# Table of density and mean nearest-neighbour distance for a set of crystals of three elements

Calculations with PET-MAD-S 1.6 in UPET have now been completed for 12 crystals of three elements, and the table presents the resulting density and mean nearest-neighbour distance. The mean atomic mass listed in the table is not a result of the calculations but follows directly from the chemical formula.

```
crystal            density (g/cm³)  mean nearest-neighbour distance (Å)  mean atomic mass (u)
Y3Au3Sb4 (I-43d)              9.20                                 2.86                134.47
Si4GeC3 (Pm)                  3.68                                 1.95                 27.63
SrCrO4 (P2_1/c)               3.94                                 1.79                 33.94
NaBiS2 (R-3m)                 5.12                                 2.86                 74.02
AlWB (Cmcm)                  10.68                                 2.16                 73.88
Nb4P3C (Pmmm)                 6.53                                 2.37                 59.57
AgPtRu2 (P3m1)               14.12                                 2.67                126.27
CaY2Se4 (spinel)              4.12                                 2.83                 76.25
LaYO3 (P-3m1)                 6.15                                 2.35                 55.16
SrRu2As2 (I4/mmm)             7.29                                 2.60                 87.92
InAu3Pd4 (P-3m1)             12.11                                 2.69                141.43
Ga2AsP (Pmn2_1)               4.74                                 2.38                 61.34
```

In general, the higher the mean atomic mass, the larger the mean nearest-neighbour distance, with some exceptions. One departure from the trend concerns AgPtRu2 and NaBiS2. With a mean atomic mass of 126.27 u, AgPtRu2 lies above NaBiS2 at 74.02 u, but its mean nearest-neighbour distance, 2.67 Å, is smaller than that of NaBiS2, 2.86 Å. For NaBiS2 and AlWB, the mean atomic masses agree closely, at 74.02 u and 73.88 u, whereas the mean nearest-neighbour distances, 2.86 Å and 2.16 Å, are clearly distinct.